For 9 films that contain magnesium, the band gap and mean nearest-neighbour distance were calculated with PBE. The calculations were done in VASP 6.6.1. The table shows the results.

| crystal | crystal structure | film | band gap (eV) | mean nearest-neighbour distance (Å) |
|---|---|---|---|---|
| MgZnF4(010) | Cmmm | 13.5 Å | 3.92 | 1.99 |
| CaMgC4(010) | Cm | 3.7 Å | 3.22 | 1.60 |
| Mg5ZnO6(10-10) | P31m | 5.0 Å | 2.45 | 1.93 |
| MgCdTe2(11-20) | R3m | 4.6 Å | 2.35 | 2.76 |
| MgCdO2(110) | P4/mmm | 6.9 Å | 0.44 | 2.19 |
| MgSiP2(10-10) | R-3m | 4.1 Å | 0.00 | 2.40 |
| MgPd(110) | – | 9 Å, Mg at the surface | 0.00 | 2.72 |
| MgTe2(111) | Pa-3 | 8.2 Å | 0.00 | 2.81 |
| MgZr2TiBi2(100) | Immm | 6.3 Å | 0.00 | 2.93 |

The columns for band gap and mean nearest-neighbour distance show a trend. The mean nearest-neighbour distance mostly decreases as the band gap increases. One exception can be seen when MgCdTe2(11-20) is compared with MgSiP2(10-10). MgCdTe2(11-20) has the larger band gap, 2.35 eV against 0.00 eV. But its mean nearest-neighbour distance is larger, 2.76 Å against 2.40 Å. MgZr2TiBi2(100) has a mean nearest-neighbour distance of 2.93 Å. This is the largest mean nearest-neighbour distance in the table. CaMgC4(010) has the smallest mean nearest-neighbour distance, at 1.60 Å.